Below are effective electron mass and band gap of 16 crystals of three elements. All values were calculated in the unnamed code with HSE06+D3(BJ). Geometries come from a prior relaxation with r2SCAN+D3(BJ).

```
crystal                electron mass (mₑ)  band gap (eV)
TiGeTe6 (C2/m)                        0.2           0.55
HfTiS4 (P-3m1)                        1.0           0.89
Ge3As2P (C2/m)                        0.4           0.97
WMo3S8 (Imm2)                         0.6           1.41
ZrHfS4 (P-3m1)                        0.8           1.63
H2Se6C7 (P-1)                         2.3           1.65
HfSnS4 (P-3m1)                        0.6           1.90
Pt2Sn3S10 (C2/m)                      0.7           2.11
H2C7O6 (P-1)                          4.5           3.14
AuC2N3 (Cmcm)                         0.3           3.15
H8Se3C16 (P2_12_12_1)                 3.0           3.31
CuC2N3 (Cmcm)                         0.4           3.44
H8C16O3 (P2_12_12_1)                  2.1           3.77
AgC2N3 (Cmcm)                         0.4           3.98
CaH6C2 (P2_1/c)                       0.7           4.56
MgH6C2 (P2_1/c)                       0.5           4.88
```

The largest effective electron mass belongs to H2C7O6, at 4.5 mₑ. The smallest effective electron mass belongs to TiGeTe6, at 0.2 mₑ. No clear link between band gap and effective electron mass appears in these data. Averaged over the 6 crystals that contain hydrogen, the effective electron mass is 2.2 mₑ. Over the others it is 0.5 mₑ. H2C7O6 and AuC2N3 have nearly the same band gap (3.14 eV and 3.15 eV) but a clearly different effective electron mass (4.5 mₑ and 0.3 mₑ).